Computed maximum atomic spin moment and mean nearest-neighbour distance for crystals of four elements

For 6 crystals of four elements I computed the maximum atomic spin moment and mean nearest-neighbour distance with PBEsol. The calculations were carried out in the unnamed code, and the table summarizes the results.

| crystal | max. spin moment of an atom (μB) | mean nearest-neighbour distance (Å) |
|---|---|---|
| MgMnSeS (R3m) | 4.234 | 2.6080 |
| MnFe3Co2Pt2 (Pmmm) | 2.808 | 2.5282 |
| Cr4InAuSe8 (F-43m) | 2.759 | 2.5099 |
| Ti2TaAl3Co6 (Pmm2) | 0.263 | 2.4700 |
| CeYIr6B4 (P6/mmm) | 0.109 | 2.3672 |
| La3Eu3Ga2O10 (Fmm2) | 6.453 | 2.0842 |

Across this set, the maximum atomic spin moment does not follow the mean nearest-neighbour distance in any clear way. The mean nearest-neighbour distance ranges from 2.0842 Å for La3Eu3Ga2O10 to 2.6080 Å for MgMnSeS.